VASP 6.6.1 was used to calculate the formation energy, shear modulus and bulk modulus of 10 crystals that contain antimony with PBEsol, and the results were entered in the table. Unlike the other columns, the mean atomic mass was derived from the formula rather than calculated.

\begin{tabular}{lrrrr}
\hline
crystal & formation energy (eV/atom) & mean atomic mass (u) & shear modulus (GPa) & bulk modulus (GPa) \\
\hline
AlSb (NiAs type) & 0.011 & 74 & 21 & 66.61 \\
AlGaBiSb (P3m1) & 0.009 & 107 & 25 & 46.73 \\
GaIn2Sb3 (Imm2) & -0.083 & 111 & 23 & 45.36 \\
Ga2SbAs (R3m) & -0.184 & 84 & 35 & 58.35 \\
Al4Ga2Sb3P3 (Pm) & -0.230 & 59 & 36 & 66.34 \\
Al2SbAs (F-43m) & -0.233 & 63 & 33 & 60.82 \\
Al6Sb3As2P (P31m) & -0.238 & 59 & 33 & 62.37 \\
Mg6SbAs3 (R-3m) & -0.388 & 49 & 29 & 48.44 \\
LuY3Ni4Sb4 (P-43m) & -0.938 & 97 & 63 & 102.62 \\
NaSbO3 (P4/mbm) & -1.629 & 39 & 103 & 148.76 \\
\hline
\end{tabular}

The crystals with the higher shear modulus generally had the lower formation energy. Not every crystal followed this tendency. Ga2SbAs, with a shear modulus of 35 GPa, had a higher shear modulus than Mg6SbAs3 (29 GPa), yet its formation energy of -0.184 eV/atom was higher than the -0.388 eV/atom of Mg6SbAs3. The tendency did not hold for Al4Ga2Sb3P3 and Al6Sb3As2P either. Of the two, Al4Ga2Sb3P3 had the higher shear modulus (36 GPa, against 33 GPa for Al6Sb3As2P), and yet the formation energy of Al4Ga2Sb3P3, -0.230 eV/atom, was higher than the -0.238 eV/atom of Al6Sb3As2P.